The table lists 10 crystals of space group I-4m2 with their mean nearest-neighbour distance, Debye temperature and Young's modulus. All values were calculated with SevenNet-0 in SevenNet 0.13.0. Not every crystal here may be possible to make. Calculations of this kind cannot tell, and some are known only on paper.

| crystal | mean nearest-neighbour distance (Å) | elastic Debye temperature (K) | Young's modulus (GPa) |
|---|---|---|---|
| Zn3Te2Se | 2.5954 | 196.2 | 45 |
| NiPtSi | 2.4029 | 221.4 | 79 |
| Al2Ga3Sb2As3 | 2.5380 | 234.1 | 53 |
| GaIn2As2P | 2.5470 | 240.8 | 61 |
| TaVBi2O8 | 1.9057 | 287.9 | 87 |
| Ga5AsP4 | 2.3944 | 311.8 | 76 |
| Hf2SiSnO8 | 1.8527 | 426.4 | 167 |
| LaNbSi2O8 | 1.7551 | 490.7 | 146 |
| Zr2SiSnO8 | 1.8598 | 496.9 | 162 |
| ScAl2N3 | 1.9517 | 672.0 | 185 |

Crystals with a higher Debye temperature mostly have a higher Young's modulus as well. There are exceptions. NiPtSi and GaIn2As2P are a counterexample. With 240.8 K against 221.4 K, GaIn2As2P has the higher Debye temperature. But its Young's modulus is lower: 61 GPa, against 79 GPa for NiPtSi.